# Density and volume per atom of crystals of space group Pm-3n

The following 10 crystals of space group Pm-3n are listed with their density and volume per atom, as calculated in VASP with RPBE. Unlike the other values, the mean atomic mass is not computed. It is derived from the formula.

```
crystal,density (g/cm³),mean atomic mass (u),volume per atom (Å³)
Pt,19.62,195.1,16.51
Ta3Sb,14.57,166.2,18.94
Mo,9.79,96.0,16.27
Te,7.07,127.6,29.98
Zn,6.75,65.4,16.09
Sn,6.65,118.7,29.64
P,3.46,31.0,14.85
B,2.88,10.8,6.24
C,2.69,12.0,7.42
Na,0.96,23.0,39.86
```

Pt has the highest density in the table (19.62 g/cm³), Na the lowest (0.96 g/cm³). Crystals with a higher density mostly have a higher mean atomic mass as well. The tendency does not hold for B and Na. Although the density of B (2.88 g/cm³) is higher than that of Na (0.96 g/cm³), its mean atomic mass (10.8 u) is lower than that of Na (23.0 u). Na is less dense than B although its atoms are heavier. Its volume per atom is 39.86 Å³, against 6.24 Å³ for B. Since density is mean atomic mass divided by volume per atom, this accounts for the difference. RPBE usually gives volumes slightly larger than measured, and so densities slightly too low.